# Point defects in crystals that contain titanium: change in volume per atom, density of states near the Fermi level and substitution energy

We calculate the change in volume per atom, density of states near the Fermi level and substitution energy of 8 point defects in crystals that contain titanium with PBEsol in VASP 6.6.1 and collect the values in the table below.

\begin{tabular}{lrrrrr}
\hline
crystal & crystal structure & defect & change in volume (\%) & DOS within 0.4 eV of the Fermi level (states/eV per atom) & substitution energy (eV) \\
\hline
ZrHfTiN3 & P3m1 & Sn-doped, +3\% biaxial strain in the (0001) plane, cell of 24 atoms & 1.609 & 0.371 & 6.04 \\
TiTa2C3 & P-3m1 & S-doped, cell of 24 atoms & 3.778 & 0.330 & 1.56 \\
ZrTiVN3 & P3m1 & C-doped, cell of 24 atoms & 0.538 & 0.451 & 1.41 \\
TiSi & Cmmm & In-doped, +0.8\% biaxial strain in the (010) plane, cell of 32 atoms & 1.598 & 0.614 & 1.40 \\
HfTiC2 & P4/mmm & W-doped, cell of 32 atoms & -0.189 & 0.204 & 1.08 \\
Ti5Si3 & P6\_3/mcm & W-doped, cell of 32 atoms & -0.218 & 0.708 & 0.56 \\
TiAl6W & C2/m & Hf-doped, cell of 48 atoms & 0.752 & 0.313 & 0.25 \\
TiRuGe & P4/nmm & Si-doped, cell of 24 atoms & -0.480 & 0.569 & -0.29 \\
\hline
\end{tabular}

The table shows a tendency for the substitution energy to increase with the change in volume per atom. Compare Hf-doped TiAl6W with W-doped HfTiC2: Hf-doped TiAl6W has the larger change in volume per atom (0.752 % versus -0.189 %) but the lower substitution energy (0.25 eV versus 1.08 eV). Each defect is neutral, and its energy counts the exchanged atoms against the pure elements.